The table lists 13 zirconium-doped crystals with their gap between filled and empty levels and change in volume per atom, calculated with HSE06 in the unnamed plane-wave code.

```
crystal      crystal structure                      defect  gap between filled and empty levels (eV)  change in volume (%)
HfNb3O6                    R-3  Zr-doped, cell of 40 atoms                                     2.006                  0.11
Hf2CN4                   P-3m1  Zr-doped, cell of 28 atoms                                     3.456                  0.15
Cu2ZnSnSe4               I-42m  Zr-doped, cell of 40 atoms                                     1.005                  0.20
In4CuAg3Te8                P-4  Zr-doped, cell of 32 atoms                                     0.461                  0.20
Cu2ZnSnS4                I-42m  Zr-doped, cell of 32 atoms                                     1.507                  0.20
InAs               zinc blende  Zr-doped, cell of 54 atoms                                     0.000                  0.74
Ta3N5                     Cmcm  Zr-doped, cell of 48 atoms                                     0.000                  0.78
TaAs                    I4_1md  Zr-doped, cell of 36 atoms                                     0.000                  0.83
Ca2VO3                    C2/m  Zr-doped, cell of 48 atoms                                     0.955                  1.02
In2Si2O7                  C2/m  Zr-doped, cell of 44 atoms                                     0.000                  1.23
In5AgSe4S4               P-42m  Zr-doped, cell of 28 atoms                                     0.000                  1.47
TiZnO3                     R3c  Zr-doped, cell of 40 atoms                                     4.697                  1.86
Nb2O5                     C2/c  Zr-doped, cell of 28 atoms                                     2.024                  2.75
```

The change in volume per atom ranges from 0.11 % for Zr-doped HfNb3O6 to 2.75 % for Zr-doped Nb2O5. In this table, the change in volume per atom and the gap between filled and empty levels show no clear relation. Averaged over the 3 crystals that contain copper, the change in volume per atom is 0.20 %. For the remaining crystals the mean is 1.09 %.